Computed density and mean nearest-neighbour distance for crystals that contain oxygen

Each row of the table is one of 11 crystals that contain oxygen. The columns give the density and mean nearest-neighbour distance. These are results of MACE-MPA-0 calculations in MACE.

```
crystal        structure  density (g/cm³)  mean nearest-neighbour distance (Å)
Ba2TiPbO6           P4mm              6.9                                 2.17
ZrRuPb2O6            R3m              8.4                                 2.14
Sr2GaSbO6         P4/mbm              6.0                                 2.11
Zr2HfGe2O10         R-3m              7.0                                 2.10
CaLi4Ta4PbO14       Cmmm              6.9                                 2.05
Zn3CdO4            P-43m              5.8                                 2.04
Mg2AlInO5       P6_3/mmc              4.3                                 1.96
ScGa3Cu4O8         P-3m1              5.5                                 1.91
Sr3V2O8             R-3m              4.3                                 1.91
Ge3N2O3           Cmc2_1              5.4                                 1.88
Na4B2O5             C2/c              2.5                                 1.74
```

ZrRuPb2O6 has the highest density, with 8.4 g/cm³. Na4B2O5 has the lowest, with 2.5 g/cm³. The density and the mean nearest-neighbour distance tend to rise together. There may be exceptions.

An exception is Zr2HfGe2O10. Its density of 7.0 g/cm³ is higher than the 6.9 g/cm³ of Ba2TiPbO6. Its mean nearest-neighbour distance of 2.10 Å is smaller than the 2.17 Å of Ba2TiPbO6. The mean density is 7.4 g/cm³ for the 3 crystals that contain lead. It is 5.1 g/cm³ for the others.